Formation energy and mean nearest-neighbour distance of crystals of space group P4/mmm

The table lists the formation energy and mean nearest-neighbour distance of 17 crystals of space group P4/mmm, as calculated with r2SCAN+rVV10 in the unnamed code.

```
crystal    formation energy (eV/atom)  mean nearest-neighbour distance (Å)
AlGa4Co5                       -0.269                                2.451
HfTiPb2O6                      -2.674                                2.147
Al3Co                          -0.223                                2.516
Sr2HfTiO6                      -3.589                                2.139
Al2CoRu                        -0.614                                2.505
BaMg4Si3                       -0.348                                2.765
Ba2InSbO6                      -2.426                                2.178
CaTi2PbO6                      -3.019                                2.089
Ti5Ru3                         -0.646                                2.637
BaZr2PbO6                      -3.191                                2.253
Mg2ZnCdS4                      -1.228                                2.615
K2SnPbCl6                      -1.610                                2.982
Ca3HgO4                        -2.557                                2.362
Y2Al8Co                        -0.458                                2.732
K2SnPbBr6                      -1.438                                3.130
CaSn2PbO6                      -2.015                                2.176
Sr2HfNbO6                      -3.390                                2.194
```

- The formation energy is mostly higher where the mean nearest-neighbour distance is larger.
- An exception is formed by K2SnPbCl6 and AlGa4Co5: the mean nearest-neighbour distance of K2SnPbCl6 (2.982 Å) is larger than that of AlGa4Co5 (2.451 Å), yet its formation energy (-1.610 eV/atom) is lower than that of AlGa4Co5 (-0.269 eV/atom).
- Although CaSn2PbO6 and Sr2HfNbO6 have almost equal mean nearest-neighbour distances, 2.176 Å and 2.194 Å, their formation energies are clearly different, at -2.015 eV/atom and -3.390 eV/atom.
- The mean nearest-neighbour distance ranges from 2.089 Å for CaTi2PbO6 to 3.130 Å for K2SnPbBr6.